## Band gap on the k-point mesh and net spin moment per atom in crystals of space group C2/m, calculated values

Calculated data: band gap on the k-point mesh and net spin moment per atom of 16 crystals of space group C2/m. Method: r2SCAN. Program: VASP. Structures were relaxed with PBE+U before these calculations. A gap below 0.1 eV counts as zero.

| crystal | gap on the k-point mesh (eV) | net moment per atom (μB) |
|---|---|---|
| K2Nb4Ni2O13 | 1.91 | 0.2 |
| Li3CrP2O8 | 2.33 | 0.2 |
| Ti2NiCuF11 | 0.36 | 0.1 |
| Li2Co2TeO6 | 0.00 | 0.5 |
| Ni4Pb2O9F2 | 0.00 | 0.3 |
| Zn2Cr3FeO8 | 1.14 | 0.1 |
| Ni2N2O7 | 0.38 | 0.0 |
| Li2V4O11 | 1.40 | 0.0 |
| SrCr3O6 | 0.00 | 0.8 |
| Cs2Ni2O3F2 | 0.82 | 0.0 |
| Ba4FeRe2O12 | 0.00 | 0.2 |
| Sr2Ni3F10 | 3.22 | 0.0 |
| Sr2Mn3O5 | 0.48 | 0.0 |
| Na2Cr3FeO8 | 0.00 | 0.9 |
| KMnCu2F7 | 0.00 | 0.6 |
| Na3Co2BiO6 | 0.00 | 0.5 |

There is a tendency here. Crystals with a larger band gap on the k-point mesh usually have a smaller net spin moment per atom. Li3CrP2O8 goes against this: its band gap on the k-point mesh is larger than that of Ni2N2O7 (2.33 eV against 0.38 eV), yet its net spin moment per atom is larger (0.2 μB against 0.0 μB).

Makeability is not shown here. Some entries are crystals that exist only on paper.